### Values of transverse speed of sound and minimum optical phonon frequency in crystals that contain selenium

Here are 7 crystals that contain selenium with their transverse speed of sound and minimum optical phonon frequency. The values were calculated with r2SCAN, using the unnamed code.

| crystal | structure | transverse speed of sound (km/s) | min. optical phonon at Γ (cm⁻¹) |
|---|---|---|---|
| Hg5Se2S3 | I-4m2 | 1.4 | 12 |
| ZnHgSe2 | Cm | 1.7 | 17 |
| CdHg3SeS3 | Amm2 | 1.5 | 18 |
| HgCdSe2 | Cm | 1.5 | 19 |
| Mg6TeSe5 | P3m1 | 2.2 | 29 |
| InCuSe2 | I-42d | 2.0 | 58 |
| Zn2SeS | P-4m2 | 2.6 | 82 |

As a rough guide, the crystals whose transverse speed of sound is higher are mostly also the ones whose minimum optical phonon frequency is higher. An example that does not fit is ZnHgSe2, whose transverse speed of sound of 1.7 km/s is higher than the 1.5 km/s of HgCdSe2, while its minimum optical phonon frequency, at 17 cm⁻¹, is lower than the 19 cm⁻¹ of HgCdSe2. If you separate out the 4 crystals that contain mercury, their mean minimum optical phonon frequency is 16 cm⁻¹, compared with 56 cm⁻¹ for the rest.